The shear modulus and transverse speed of sound of 8 crystals of space group P3m1 were calculated with LDA, using CP2K 2026.2, and are collected in the table.

| crystal | shear modulus (GPa) | transverse speed of sound (km/s) |
|---|---|---|
| Zn2CdTe3 | 21.4 | 1.90 |
| In2AsP | 29.8 | 2.37 |
| AlIn2As3 | 32.0 | 2.49 |
| Al2GaSb3 | 33.0 | 2.62 |
| InBSbN | 51.1 | 2.81 |
| Ga2AsP | 50.1 | 3.21 |
| Al2AsP | 44.4 | 3.76 |
| SiSnC2 | 134.7 | 4.90 |

Of all the entries, SiSnC2 has the highest transverse speed of sound, at 4.90 km/s. The lowest is that of Zn2CdTe3, at 1.90 km/s. The shear modulus and the transverse speed of sound tend to rise together.

InBSbN and Al2AsP go against this: InBSbN has the higher shear modulus (51.1 GPa against 44.4 GPa), yet its transverse speed of sound is lower (2.81 km/s against 3.76 km/s). Along Al2AsP 3.76 km/s, Ga2AsP 3.21 km/s, In2AsP 2.37 km/s, where one element moves down its group, the transverse speed of sound falls throughout.